**Effective electron mass and band gap across a set of crystals that contain germanium**

The table lists 11 crystals that contain germanium together with their effective electron mass and band gap, as calculated with LAK in VASP. For the geometry, we relied on structures relaxed earlier with PBE. The mean atomic mass is not a calculated result. It follows directly from the formula.

```
crystal     structure  electron mass (mₑ)  mean atomic mass (u)  band gap (eV)
Mg2Ge2As3P         C2                0.14                    56           1.58
GeSnO4         Pmn2_1                0.21                    43           1.60
SiGe5N8           I-4                0.26                    36           2.90
SiGeO4           Pmmm                0.35                    27           3.66
Si3Ge3N8           C2                0.36                    30           3.70
SiGeSnO6           P2                0.46                    35           3.35
Mg2HfGeO6          R3                0.47                    40           4.65
HfGeO4           Pnc2                0.54                    53           3.90
ZrGeO4         P2_1/c                0.55                    38           3.16
TiGe2O6            C2                1.06                    32           4.62
Hf2SiGeO8         I-4                1.43                    49           5.30
```

- As a rough rule here, the larger the band gap, the larger the effective electron mass.
- Compare Si3Ge3N8 with ZrGeO4. The band gap is larger for Si3Ge3N8 (3.70 eV against 3.16 eV), but the effective electron mass of Si3Ge3N8 is smaller (0.36 mₑ against 0.55 mₑ).
- If we take only the 3 crystals that contain hafnium, their mean effective electron mass is 0.81 mₑ, while the rest of the table averages 0.42 mₑ.